## Density, volume per atom and formation energy of crystals of space group P-6

Listed below are the density, volume per atom and formation energy of 9 crystals of space group P-6, as calculated with PBEsol in SIESTA.

| crystal | density (g/cm³) | volume per atom (Å³) | formation energy (eV/atom) |
|---|---|---|---|
| Ca3Ag3BiP2 | 6.213 | 21.23 | −0.7191 |
| Ti6AlBSb | 5.206 | 15.83 | −0.4848 |
| ZrMoN2 | 7.713 | 11.58 | −1.4084 |
| Ta2VN3 | 11.938 | 10.54 | −1.4718 |
| ZrTiO2 | 6.213 | 11.43 | −2.8720 |
| ZrCrN2 | 6.694 | 10.62 | −1.2490 |
| TiSnO2 | 5.882 | 14.01 | −1.9615 |
| HfMoN2 | 11.042 | 11.37 | −1.4536 |
| ZrWN2 | 10.873 | 11.57 | −1.3820 |

The density and the volume per atom tend to move in opposite directions: where the density is higher, the volume per atom is usually smaller. ZrMoN2 and ZrTiO2 go against this tendency. With a density of 7.713 g/cm³, ZrMoN2 is above ZrTiO2 (6.213 g/cm³), while the volume per atom of ZrMoN2, 11.58 Å³, is larger than that of ZrTiO2, 11.43 Å³. ZrMoN2 is denser than ZrTiO2 even though its atoms take up more room. This comes down to atomic mass alone, with a mean of 54 u for ZrMoN2 against 43 u for ZrTiO2. Averaged over the 5 crystals that contain nitrogen, the volume per atom is 11.14 Å³. For the remaining crystals the mean is 15.62 Å³.